Crystals of space group P6/mmm that contain nickel: elastic constant C12, lattice parameter a, elastic constant C13 and elastic constant C33

The following elastic constant C12, lattice parameter a, elastic constant C13 and elastic constant C33 of 6 crystals of space group P6/mmm that contain nickel come from calculations I ran in the unnamed plane-wave code with PBEsol.

```
crystal   C12 (GPa)  a (Å)  C13 (GPa)  C33 (GPa)
ThNi2           167   4.06      98.53     144.67
In2Ni3Sb        119   5.16      70.44     209.16
In2Ni3Au        125   5.11      69.31     221.78
In2Ni3Ag        112   5.14      70.28     222.88
InNi3Sn2        100   5.25      74.51     246.87
Ni3CuSn2        114   5.07      78.93     276.92
```

InNi3Sn2 has the largest lattice parameter a in the table, at 5.25 Å, and ThNi2 the smallest, at 4.06 Å. Crystals with a higher elastic constant C12 mostly have a smaller lattice parameter a. The tendency does not hold for In2Ni3Sb and In2Ni3Ag. Although In2Ni3Sb has the higher elastic constant C12, 119 GPa compared with 112 GPa, its lattice parameter a of 5.16 Å is larger than the 5.14 Å of In2Ni3Ag.